Calculations with PET-OMat-S in UPET 0.3.1 yield the mean nearest-neighbour distance and Young's modulus of 9 crystals that contain tellurium, which the table collects.

| crystal | mean nearest-neighbour distance (Å) | Young's modulus (GPa) |
|---|---|---|
| Mg2ZnHg2Te5 (Cm) | 2.775 | 36.70 |
| MgZnCd2Te4 (Cm) | 2.764 | 37.69 |
| ZnHg8Te6S3 (P31m) | 2.684 | 37.45 |
| Cd5Te2Se2S (Cm) | 2.680 | 40.07 |
| ZnAlSbTe (R3m) | 2.666 | 64.61 |
| Cd4TeSe2S (P1) | 2.652 | 39.67 |
| BeCu2GeTe4 (I-4) | 2.516 | 65.09 |
| NbCu3Te2S2 (Cmm2) | 2.372 | 48.00 |
| ZnBe2CdTeSe3 (Cm) | 2.359 | 75.01 |

Of the crystals in the table, ZnBe2CdTeSe3 has the highest Young's modulus, 75.01 GPa, and Mg2ZnHg2Te5 the lowest Young's modulus, 36.70 GPa. As a tendency, the mean nearest-neighbour distance is smaller in those crystals whose Young's modulus is higher. MgZnCd2Te4 and ZnHg8Te6S3 depart from this pattern. The Young's modulus is higher for MgZnCd2Te4 (37.69 GPa) than for ZnHg8Te6S3 (37.45 GPa), yet the mean nearest-neighbour distance of MgZnCd2Te4, at 2.764 Å, is larger than the 2.684 Å found for ZnHg8Te6S3. The 4 crystals that contain sulfur have a mean Young's modulus of 41.30 GPa, the others one of 55.82 GPa.

The calculations say nothing about whether each of these crystals can be made. Some of them have so far existed only on paper.